For each of 10 antimony-doped crystals that contain phosphorus, the table gives the gap between filled and empty levels and distance to the site's neighbours as calculated with r2SCAN in VASP.

```
crystal,crystal structure,defect,gap between filled and empty levels (eV),mean distance to neighbours (Å)
CdSnP2,I-42d,"Sb-doped, cell of 32 atoms",0.0,2.60
Ca3Zn2Cu2P4,P-3m1,"Sb-doped, cell of 33 atoms",0.1,2.52
In6As5P,P3m1,"Sb-doped, cell of 48 atoms",0.1,2.76
Sr2ZnBiP,P2_1/m,"Sb-doped, cell of 30 atoms",0.6,2.66
Al5As2P3,R3m,"Sb-doped, cell of 30 atoms",1.3,2.59
CuPN2,I-42d,"Sb-doped, cell of 40 atoms",1.4,1.97
AlGa3P4,P-4m2,"Sb-doped, cell of 32 atoms",1.6,2.55
Al4As3P,Pmm2,"Sb-doped, cell of 32 atoms",1.6,2.61
Al2GaIn2P5,R3m,"Sb-doped, cell of 30 atoms",1.6,2.61
P,–,"Sb-doped, sheet, cell of 32 atoms",2.0,2.54
```

Sb-doped In6As5P has the largest distance to the site's neighbours in the table, 2.76 Å. The smallest is that of Sb-doped CuPN2, 1.97 Å. Sorting by gap between filled and empty levels does not bring the values of distance to the site's neighbours into any recognizable order.